# Minimum direct gaps for a set of crystals that contain oxygen

This table lists the minimum direct gaps of 7 crystals that contain oxygen, which I calculated with LAK in VASP 6.6.1. I took the crystal structures as relaxed with PBE and did not relax them again. The mean atomic mass is not a result of the calculations. It follows directly from each formula.

```
crystal      structure  minimum direct gap (eV)  mean atomic mass (u)
Cu2O             Pn-3m                     0.85                  47.7
YPb2BiO6         Fm-3m                     2.48                  80.8
ScNbO4           P-4m2                     2.62                  33.6
ZrTi3O8             P1                     3.20                  30.2
TiSi2GeN4O2         P1                     3.32                  26.5
ZrGeO4          I4_1/a                     4.75                  38.0
Mg2SiGeO6           R3                     5.55                  24.5
```

Most crystals with a larger minimum direct gap come out with a lower mean atomic mass. ZrGeO4 has a larger minimum direct gap than ZrTi3O8 (4.75 eV against 3.20 eV), yet its mean atomic mass is higher (38.0 u against 30.2 u). I split the table into the 3 crystals that contain germanium and the others. The mean minimum direct gap is 4.54 eV for the first group and 2.29 eV for the second. The minimum direct gap is largest for Mg2SiGeO6, at 5.55 eV, and smallest for Cu2O, at 0.85 eV.